Calculations with PET-OMAD-S in UPET gave the shear modulus and density of 9 crystals that contain indium, which are collected in the table.

```
crystal	shear modulus (GPa)	density (g/cm³)
Sc4AlInSb6 (Cm)	6.0	4.3
InAg6Pb (P4/mmm)	18.4	10.9
In4Sb3P (P-43m)	19.8	5.5
GaIn4Sb5 (Imm2)	20.5	5.7
KIn6Cu4 (P-6m2)	24.7	7.3
Al4InSb5 (R3m)	27.0	4.6
VInO4 (Cmcm)	41.5	4.7
ScAl2InN4 (Cm)	65.8	4.4
YSc2InN4 (Cccm)	118.1	5.9
```

Of all entries, YSc2InN4 has the highest shear modulus (118.1 GPa) and Sc4AlInSb6 the lowest (6.0 GPa). Within this set, the density gives no clear indication of the shear modulus. For the 3 entries that contain scandium, the mean shear modulus comes to 63.3 GPa. The rest of the table averages 25.3 GPa.